## Survey of maximum gap near the Fermi level, distance to the site's neighbours and change in volume per atom across point defects in crystals that contain oxygen

Listed below are 15 point defects in crystals that contain oxygen together with their maximum gap near the Fermi level, distance to the site's neighbours and change in volume per atom, each obtained from an r2SCAN+rVV10 calculation in the unnamed code.

```
crystal    crystal structure                      defect  max. gap near the Fermi level (eV)  mean distance to neighbours (Å)  change in volume (%)
GaCuO2                Pna2_1  Pb-doped, cell of 32 atoms                               0.653                            2.611                  3.76
LiNbO3                   R3c   H-doped, cell of 70 atoms                               3.869                            2.326                  0.11
Cu2O                   Pn-3m  In-doped, cell of 48 atoms                               0.774                            2.325                  2.39
Ca2VO3                  C2/m  Ti-doped, cell of 48 atoms                               0.626                            2.208                  0.18
ZnO              zinc blende  Sn-doped, cell of 32 atoms                               1.148                            2.161                  3.00
ZrTiO4                  P2/c  Hf-doped, cell of 36 atoms                               3.269                            2.067                 -0.22
LaAlO3                  R-3c  Mo-doped, cell of 40 atoms                               2.433                            2.047                  3.03
TiO2                I4_1/amd                     2.78% H                               2.620                            2.035                 -0.05
CrIn2TeO8               Cmmm   F-doped, cell of 24 atoms                               0.608                            2.005                  0.90
ScGa2InO6                 R3  Ge-doped, cell of 40 atoms                               3.108                            1.986                 -0.22
Li3AsO4               Pmn2_1   N-doped, cell of 32 atoms                               2.563                            1.960                  0.98
LuScAl2O6              P-3m1   F-doped, cell of 30 atoms                               4.511                            1.883                  1.09
MoO3                    Pnma                      25% Fe                               0.272                            1.738                 -2.86
BaO2                  I4/mmm  Si-doped, cell of 24 atoms                               1.174                            1.653                  6.73
Al2PbO4                 Ama2  Si-doped, cell of 42 atoms                               4.191                            1.628                 -0.58
```

There is no evident trend linking the maximum gap near the Fermi level to the distance to the site's neighbours across these entries. If the table is divided according to whether the crystals contain aluminium, the 3 that do have a mean maximum gap near the Fermi level of 3.712 eV and the rest 1.724 eV. Although the distance to the site's neighbours of TiO2 with 2.78% H (2.035 Å) is close to that of F-doped CrIn2TeO8 (2.005 Å), their maximum gaps near the Fermi level differ markedly: 2.620 eV against 0.608 eV.